# Data brief on crystals that contain sodium: band gap, Debye temperature and Young's modulus

The table lists 19 crystals that contain sodium with their band gap, Debye temperature and Young's modulus. I calculated all values with LDA in VASP 6.6.1.

| crystal | structure | band gap (eV) | elastic Debye temperature (K) | Young's modulus (GPa) |
|---|---|---|---|---|
| Na5Li3Te4 | P-43m | 2.4 | 210.7 | 31 |
| Na2Te | antifluorite | 2.1 | 208.1 | 31 |
| Cs2NaBiF6 | Fm-3m | 4.9 | 252.0 | 58 |
| Cs2NaAlF6 | Fm-3m | 7.3 | 302.9 | 63 |
| NaMoSe3 | cubic perovskite | 0.0 | 253.3 | 64 |
| NaYSe2 | R-3m | 1.6 | 284.7 | 72 |
| NaBiF4 | R-3m | 4.4 | 296.4 | 73 |
| NaSbF4 | R-3m | 3.7 | 347.6 | 73 |
| NaLi2As | Heusler | 1.0 | 421.8 | 73 |
| NaYS2 | R-3m | 2.0 | 378.2 | 86 |
| NaAlGe | half-Heusler | 0.3 | 400.7 | 90 |
| NaF | rock salt | 6.4 | 517.3 | 95 |
| Ba6Na2BiSbO12 | R-3 | 2.2 | 345.4 | 116 |
| NaNbSeS | P-6m2 | 0.5 | 394.9 | 128 |
| NaVSeS | P-6m2 | 0.2 | 432.9 | 128 |
| Na2TaNbO6 | R3 | 2.7 | 521.1 | 193 |
| NaRhO2 | R-3m | 1.2 | 527.2 | 194 |
| NaCoO2 | R-3m | 0.8 | 698.8 | 255 |
| NaLaTi2O6 | Pmm2 | 1.9 | 657.9 | 265 |

Where the Debye temperature is higher, the Young's modulus is usually higher too. I note an exception in NaLi2As and Ba6Na2BiSbO12. The Debye temperature is 421.8 K for NaLi2As and 345.4 K for Ba6Na2BiSbO12, and the Young's modulus is 73 GPa and 116 GPa, so the Young's modulus of NaLi2As is lower. NaF and Na2TaNbO6 share almost the same Debye temperature, at 517.3 K and 521.1 K, but their Young's modulus differs, 95 GPa for NaF and 193 GPa for Na2TaNbO6. These calculations do not show whether every one of these crystals can be made, and some exist only on paper.